Listed below are 19 crystals that contain tungsten with their maximum zone-centre phonon frequency without LO shift and mean nearest-neighbour distance, as calculated with SevenNet-0 in SevenNet.

```
crystal,structure,"max. phonon at Γ, no LO shift (cm⁻¹)",mean nearest-neighbour distance (Å)
RuWMoO9,P4mm,967,1.86
WTeO6,P4/mmm,936,1.92
NbCuWO6,R3,885,1.94
CrW2O9,Cmmm,844,1.89
VWO5,Amm2,742,1.90
W2MoC3,P-6m2,740,2.20
HfTi2WO8,Pm,689,2.00
HfTi2WO8,C2/m,677,2.00
WMo7N8,P2/m,670,2.17
CrW2MoN4,P3m1,639,2.12
Ta3W2N5,P-6m2,618,2.20
WO3,ReO3 type,593,1.93
HfWSi2,Pmc2_1,405,2.58
TiNb2Co8W,P3m1,341,2.47
NbWSi4,Cmmm,325,2.66
Nb2W,Fmmm,203,2.78
Nb2W3,C2/m,189,2.73
W5Mo3,P2,162,2.70
Ta3WMo2,P4/mmm,157,2.80
```

The table showed a tendency for crystals of larger mean nearest-neighbour distance to have a lower maximum zone-centre phonon frequency without LO shift. Not every crystal followed this tendency. W2MoC3, with a mean nearest-neighbour distance of 2.20 Å, had a larger mean nearest-neighbour distance than WO3 (1.93 Å), yet its maximum zone-centre phonon frequency without LO shift of 740 cm⁻¹ was higher than the 593 cm⁻¹ of WO3. WTeO6 and WO3 had nearly the same mean nearest-neighbour distance, 1.92 Å and 1.93 Å, but clearly different values of maximum zone-centre phonon frequency without LO shift, 936 cm⁻¹ and 593 cm⁻¹.